## Minimum direct gap, longitudinal speed of sound and mean nearest-neighbour distance of crystals that contain antimony from calculation

The minimum direct gap, longitudinal speed of sound and mean nearest-neighbour distance shown in the table for 11 crystals that contain antimony are not measured but computed, using PBE as implemented in VASP 6.6.1.

```
crystal             minimum direct gap (eV)  longitudinal speed of sound (km/s)  mean nearest-neighbour distance (Å)
B4Sb2AsP (P-42m)                       0.84                                6.98                                 2.10
Ga4SbP3 (P-43m)                        0.34                                5.25                                 2.44
AlGaSbP (P3m1)                         0.16                                5.13                                 2.49
Al2GaSb2As (P3m1)                      0.28                                4.66                                 2.59
AlSb (zinc blende)                     1.26                                4.64                                 2.70
KNaSb2O6 (R3)                          2.76                                4.31                                 2.11
BaIn2SbP (P6_3mc)                      0.47                                3.60                                 2.91
Li3SbS4 (P-43m)                        2.66                                3.02                                 2.44
Na4Au2SbAs (Amm2)                      0.35                                2.83                                 2.83
TlSbTe2 (R-3m)                         0.17                                2.79                                 3.20
Sb4Te3Se3 (C2/m)                       0.21                                2.35                                 2.90
```

B4Sb2AsP stands out with a longitudinal speed of sound of 6.98 km/s, the highest in the table, while the longitudinal speed of sound of Sb4Te3Se3, at 2.35 km/s, is the lowest. On the whole, the mean nearest-neighbour distance and the longitudinal speed of sound move in opposite directions: where the mean nearest-neighbour distance is larger, the longitudinal speed of sound is mostly lower, with some exceptions.

Compare AlGaSbP with KNaSb2O6: AlGaSbP has the larger mean nearest-neighbour distance, 2.49 Å against 2.11 Å, while its longitudinal speed of sound of 5.13 km/s is higher than the 4.31 km/s of KNaSb2O6. Although B4Sb2AsP and KNaSb2O6 hardly differ in mean nearest-neighbour distance (2.10 Å and 2.11 Å), they are clearly apart in longitudinal speed of sound, the values being 6.98 km/s for B4Sb2AsP and 4.31 km/s for KNaSb2O6.